# Crystals that contain potassium, calculated formation energy, mean nearest-neighbour distance, density and band gap

Below are calculated values of the formation energy, mean nearest-neighbour distance, density and band gap for 8 crystals that contain potassium. The method throughout was PBE, run in CP2K 2026.2.

```json
[
  {"crystal": "KLaRuO4", "structure": "I4mm", "formation energy (eV/atom)": -1.90, "mean nearest-neighbour distance (Å)": 2.119, "density (g/cm³)": 5.848, "band gap (eV)": 0.000},
  {"crystal": "K2NbSbO6", "structure": "P4/mmm", "formation energy (eV/atom)": -1.88, "mean nearest-neighbour distance (Å)": 2.186, "density (g/cm³)": 4.835, "band gap (eV)": 0.000},
  {"crystal": "CsK3Ta2Cl12", "structure": "P-4m2", "formation energy (eV/atom)": -1.71, "mean nearest-neighbour distance (Å)": 2.676, "density (g/cm³)": 3.196, "band gap (eV)": 0.000},
  {"crystal": "KBa4Sb3O", "structure": "I4/mcm", "formation energy (eV/atom)": -1.33, "mean nearest-neighbour distance (Å)": 2.911, "density (g/cm³)": 4.708, "band gap (eV)": 1.003},
  {"crystal": "RbKSn2O3", "structure": "R-3m", "formation energy (eV/atom)": -1.33, "mean nearest-neighbour distance (Å)": 2.387, "density (g/cm³)": 3.997, "band gap (eV)": 1.288},
  {"crystal": "K2MnTe2", "structure": "Ibam", "formation energy (eV/atom)": -0.87, "mean nearest-neighbour distance (Å)": 3.079, "density (g/cm³)": 3.468, "band gap (eV)": 0.920},
  {"crystal": "K6SbPTe8", "structure": "Amm2", "formation energy (eV/atom)": -0.65, "mean nearest-neighbour distance (Å)": 2.971, "density (g/cm³)": 3.680, "band gap (eV)": 0.173},
  {"crystal": "KNaPb7", "structure": "P3m1", "formation energy (eV/atom)": -0.06, "mean nearest-neighbour distance (Å)": 3.434, "density (g/cm³)": 7.670, "band gap (eV)": 0.000}
]
```

For mean nearest-neighbour distance, the extremes are KNaPb7 at 3.434 Å and KLaRuO4 at 2.119 Å, the former being the largest and the latter the smallest in the set. Where the formation energy is higher, the mean nearest-neighbour distance is mostly larger as well, though not in every case. It does not hold for RbKSn2O3 against CsK3Ta2Cl12: formation energy -1.33 eV/atom against -1.71 eV/atom, but mean nearest-neighbour distance 2.387 Å against 2.676 Å, so the mean nearest-neighbour distance of RbKSn2O3 is smaller. As is usual with PBE, the band gaps here are likely smaller than measured ones.